# Table of Debye temperature, shear modulus, Poisson's ratio and formation energy for crystals of space group Fmm2

For 11 crystals of space group Fmm2, the table gives the Debye temperature, shear modulus, Poisson's ratio and formation energy as we calculate them with PET-OMat-S, using UPET.

| crystal | elastic Debye temperature (K) | shear modulus (GPa) | Poisson's ratio | formation energy (eV/atom) |
|---|---|---|---|---|
| Co2SnPb3 | 193.6 | 29 | 0.2988 | 0.2292 |
| W3Si4Ge2 | 503.2 | 144 | 0.2069 | -0.1680 |
| Zn2Cd2SeS3 | 261.7 | 24 | 0.3183 | -0.6967 |
| Na3SbSe2S2 | 182.2 | 9 | 0.2784 | -0.7550 |
| Rb2Pt3Se2S2 | 90.7 | 4 | 0.3950 | -0.6920 |
| Cs2Cu2IBr5 | 111.6 | 5 | 0.2883 | -1.0327 |
| ZnIn2Te2Se2 | 178.2 | 15 | 0.2614 | -0.4870 |
| Ga3InAs2N2 | 340.6 | 42 | 0.2914 | -0.0672 |
| Mg6SbAs2P | 334.6 | 26 | 0.2482 | -0.5114 |
| Li2Ga2Te3Se | 200.4 | 15 | 0.2850 | -0.6813 |
| SiGe4Sn3C8 | 613.4 | 118 | 0.1883 | 0.4842 |

Of all entries, SiGe4Sn3C8 shows the highest formation energy (0.4842 eV/atom) and Cs2Cu2IBr5 the lowest formation energy (-1.0327 eV/atom). The shear modulus tends to rise with the formation energy: where the formation energy is higher, the shear modulus is mostly higher too. Co2SnPb3 and W3Si4Ge2 go against this tendency. The formation energy of Co2SnPb3 is higher (0.2292 eV/atom against -0.1680 eV/atom), yet its shear modulus is lower (29 GPa against 144 GPa). We split the table into the 5 crystals that contain selenium and the others. The mean formation energy is -0.6624 eV/atom for the first group and -0.1776 eV/atom for the second. The results say nothing about whether all of these crystals can be made. Some of them exist only on paper.